For 6 films with (001) faces, the density of states near the Fermi level, mean nearest-neighbour distance and maximum atomic spin moment were calculated with PBEsol using Quantum ESPRESSO. The results are collected in the following table.

<table>
<tr><th>crystal</th><th>crystal structure</th><th>film</th><th>DOS within 0.2 eV of the Fermi level (states/eV per atom)</th><th>mean nearest-neighbour distance (Å)</th><th>max. spin moment of an atom (μB)</th></tr>
<tr><td>Co(001)</td><td>fcc</td><td>15.6 Å</td><td>1.14</td><td>2.4301</td><td>1.877</td></tr>
<tr><td>CrFe2(001)</td><td>Fmmm</td><td>17.8 Å</td><td>1.06</td><td>2.3977</td><td>2.089</td></tr>
<tr><td>CoCuRu(001)</td><td>–</td><td>11 Å, Ru at the surface</td><td>1.04</td><td>2.4493</td><td>0.165</td></tr>
<tr><td>Fe4Co(001)</td><td>I4/mmm</td><td>14.1 Å</td><td>1.01</td><td>2.4171</td><td>2.889</td></tr>
<tr><td>Fe2MoB4(001)</td><td>Immm</td><td>12.5 Å</td><td>0.51</td><td>1.9331</td><td>1.582</td></tr>
<tr><td>YCrO4(001)</td><td>I4_1/a</td><td>5.6 Å</td><td>0.39</td><td>1.7869</td><td>0.721</td></tr>
</table>

The density of states near the Fermi level ranges from 0.39 states/eV per atom for YCrO4(001) to 1.14 states/eV per atom for Co(001). On the whole, the mean nearest-neighbour distance is larger where the density of states near the Fermi level is higher, though the tendency is not strict. Co(001) and CoCuRu(001) run against this tendency. Co(001) has the higher density of states near the Fermi level of the two (1.14 states/eV per atom against 1.04 states/eV per atom), yet its mean nearest-neighbour distance is smaller (2.4301 Å against 2.4493 Å).